**Computed density, degree of spin polarisation near the Fermi level, volume per atom and maximum atomic spin moment for a set of crystals of space group R-3m**

The table lists the density, degree of spin polarisation near the Fermi level, volume per atom and maximum atomic spin moment of 8 crystals of space group R-3m, calculated with PBEsol in VASP.

| crystal | density (g/cm³) | degree of spin polarisation (%) | volume per atom (Å³) | max. spin moment of an atom (μB) |
|---|---|---|---|---|
| ScVAs2 | 5.8 | 72.23 | 17.7 | 1.55 |
| LiFeSe2 | 5.6 | 96.60 | 16.4 | 0.94 |
| CoNiW4 | 15.3 | 4.76 | 15.5 | 0.62 |
| MnCoPt6 | 18.3 | 27.80 | 14.6 | 3.61 |
| Li2MgMnPd4 | 7.8 | 4.02 | 13.9 | 3.83 |
| CePrH4 | 6.0 | 83.73 | 13.1 | 2.00 |
| Co2PtRh | 13.6 | 39.88 | 12.7 | 1.85 |
| Mn2GaCdNi4 | 8.8 | 36.98 | 12.4 | 3.37 |

Crystals with a higher degree of spin polarisation near the Fermi level tend to have a lower density. MnCoPt6 and Li2MgMnPd4 depart from this. MnCoPt6 has the higher degree of spin polarisation near the Fermi level (27.80 % against 4.02 %), yet its density is higher (18.3 g/cm³ against 7.8 g/cm³). Dividing the table by whether the crystals contain cobalt gives 3 crystals with a mean density of 15.7 g/cm³ and a remainder with a mean of 6.8 g/cm³. No crystal in the table exceeds the density of MnCoPt6, which is 18.3 g/cm³. None falls below that of LiFeSe2, which is 5.6 g/cm³.